### Results for crystals of four elements: formation energy, Young's modulus and Debye temperature

Here we look at 13 crystals of four elements. For each one the table gives formation energy, Young's modulus and Debye temperature, calculated with MACE-MPA-0+D3(BJ) using MACE 0.3.16.

| crystal | formation energy (eV/atom) | Young's modulus (GPa) | elastic Debye temperature (K) |
|---|---|---|---|
| KLaHf2O6 (Pmm2) | -3.537 | 212.9 | 459 |
| Ba3HfTi2O9 (Amm2) | -3.417 | 209.4 | 491 |
| Ba2ScTaO6 (P4/mmm) | -3.395 | 239.2 | 507 |
| Sc2AlInO6 (R3) | -3.095 | 223.6 | 626 |
| TaNbAl2O8 (Cm) | -3.041 | 193.3 | 545 |
| Ba2YbSbO6 (Fm-3m) | -2.659 | 138.1 | 367 |
| Li3TaNb2O9 (Cm) | -2.640 | 75.4 | 347 |
| LaTaPb2O6 (C2/m) | -2.528 | 101.8 | 276 |
| BaHfSb2O8 (P-3m1) | -2.235 | 48.2 | 233 |
| MgZnSnO4 (Pmc2_1) | -2.078 | 119.6 | 424 |
| CsRbSnBr6 (F-43m) | -1.561 | 17.0 | 127 |
| Bi4Se3SCl4 (Pm) | -0.815 | 27.6 | 142 |
| ZnHg2Te2S (P3m1) | -0.176 | 23.8 | 120 |

ZnHg2Te2S has the highest formation energy in the table, -0.176 eV/atom. At the other end, KLaHf2O6 has the lowest formation energy, -3.537 eV/atom. Most crystals with a higher formation energy have a lower Young's modulus. This is a tendency, not a strict rule. Not every pair fits. Compare Ba2ScTaO6 (formation energy -3.395 eV/atom, Young's modulus 239.2 GPa) with KLaHf2O6 (formation energy -3.537 eV/atom, Young's modulus 212.9 GPa). The formation energy is higher for Ba2ScTaO6, and yet the Young's modulus is higher.